**Point defects in crystals that contain silicon: maximum gap near the Fermi level and substitution energy**

The data set covers 10 point defects in crystals that contain silicon. For each of them the table gives the maximum gap near the Fermi level and substitution energy, calculated with r2SCAN in GPAW.

```
crystal   crystal structure                      defect  max. gap near the Fermi level (eV)  substitution energy (eV)
SiC                      Cm   B-doped, cell of 32 atoms                                2.00                       1.9
SiGe3                 P-6m2  Al-doped, cell of 32 atoms                                0.35                       0.3
SiO2               P4_2/mnm   N-doped, cell of 24 atoms                                4.62                       4.6
TiSi4C5                  Cm   B-doped, cell of 30 atoms                                1.60                       2.9
Si3N4                 I-43d  Al-doped, cell of 28 atoms                                4.59                       1.0
Ru4Si3Ge                 R3  As-doped, cell of 32 atoms                                0.25                       0.6
GeSiC2                P-4m2   B-doped, cell of 32 atoms                                1.41                       2.1
RuSi                  P2_13  Ge-doped, cell of 32 atoms                                0.25                       0.8
SiGe            zinc blende  Ga-doped, cell of 32 atoms                                0.76                       0.2
CdSiAs2               I-42d  Al-doped, cell of 32 atoms                                0.98                       0.5
```

As a rule, the maximum gap near the Fermi level is larger where the substitution energy is higher, though not in every case. Against this tendency, the maximum gap near the Fermi level of As-doped Ru4Si3Ge (0.25 eV) is smaller than that of Ga-doped SiGe (0.76 eV), although As-doped Ru4Si3Ge has a higher substitution energy (0.6 eV against 0.2 eV). Defect energies in this data set refer to neutral defects, with atoms exchanged with the pure elements.